The following values are calculated, not measured: density of states near the Fermi level and work function for 13 films with (11-20) faces, obtained with PBE in SIESTA. Before these calculations, the structures were relaxed with a different method, PBEsol.

| crystal | crystal structure | film | DOS within 0.2 eV of the Fermi level (states/eV per atom) | work function (eV) |
|---|---|---|---|---|
| ZrNbCN(11-20) | P3m1 | 6.2 Å | 0.52 | 2.94 |
| Sc4CdPb(11-20) | P-6m2 | 5.0 Å | 1.85 | 2.83 |
| TaSiC2(11-20) | P3m1 | 4.8 Å | 0.28 | 4.14 |
| AlCo(11-20) | WC type | 6.8 Å | 0.95 | 3.96 |
| TiMoN2(11-20) | P-6m2 | 5.7 Å | 0.70 | 3.58 |
| FePd(11-20) | R-3m | 6.7 Å | 0.90 | 4.15 |
| HfMoN2(11-20) | P-6m2 | 7.3 Å | 0.55 | 3.64 |
| MnNiSb2(11-20) | – | 8 Å, Ni at the surface | 0.74 | 4.60 |
| Si3C(11-20) | P3m1 | 10.1 Å | 0.17 | 4.51 |
| Li3GaIn(11-20) | R3m | 9.0 Å | 0.30 | 3.49 |
| CoPdO2(11-20) | R-3m | 8.4 Å | 0.52 | 4.48 |
| SnPb(11-20) | R-3m | 8.5 Å | 0.37 | 3.49 |
| TiMoC(11-20) | P3m1 | 4.5 Å | 0.82 | 3.08 |

I see no clear relation between the density of states near the Fermi level and the work function in this table. Sc4CdPb(11-20) shows the smallest work function (2.83 eV), and MnNiSb2(11-20) the largest (4.60 eV).